## Calculated maximum atomic spin moment, distance to the site's neighbours and change in volume per atom for point defects in crystals that contain nitrogen

I ran PBEsol calculations in VASP 6.6.1 on 9 point defects in crystals that contain nitrogen to get their maximum atomic spin moment, distance to the site's neighbours and change in volume per atom. The table gives the results.

```
crystal     crystal structure                                                              defect  max. spin moment of an atom (μB)  mean distance to neighbours (Å)  change in volume (%)
NaNO2                    Imm2                                           W-doped, cell of 32 atoms                               0.1                            2.077                  -7.0
ScAl7N8                    Cm                                                            14.3% Hg                               0.2                            2.229                   6.4
AlN                    Cmc2_1                   12.5% Cd, +3% biaxial strain in the (10-10) plane                               0.2                            2.152                   2.7
ScAlN2                   P3m1                                          Si-doped, cell of 36 atoms                               0.2                            2.407                   4.5
AlB5N6                     R3                                           O-doped, cell of 48 atoms                               0.3                            1.572                   0.5
Ti3CrN4                 Pm-3m                                           W-doped, cell of 32 atoms                               2.2                            2.143                   1.1
ZrTi2Cr2N5                R3m                                                               20% C                               2.4                            2.181                   1.6
Li3N                   P6/mmm  Mn-doped, +1% biaxial strain in the (0001) plane, cell of 32 atoms                               3.5                            1.880                  -0.1
ZrTi2N3                  Immm                                                              10% Mn                               3.6                            2.202                   0.3
```

On the whole, the change in volume per atom is larger where the distance to the site's neighbours is larger. Compare W-doped NaNO2 with O-doped AlB5N6: the first has the larger distance to the site's neighbours (2.077 Å against 1.572 Å) and still the smaller change in volume per atom (-7.0 % against 0.5 %).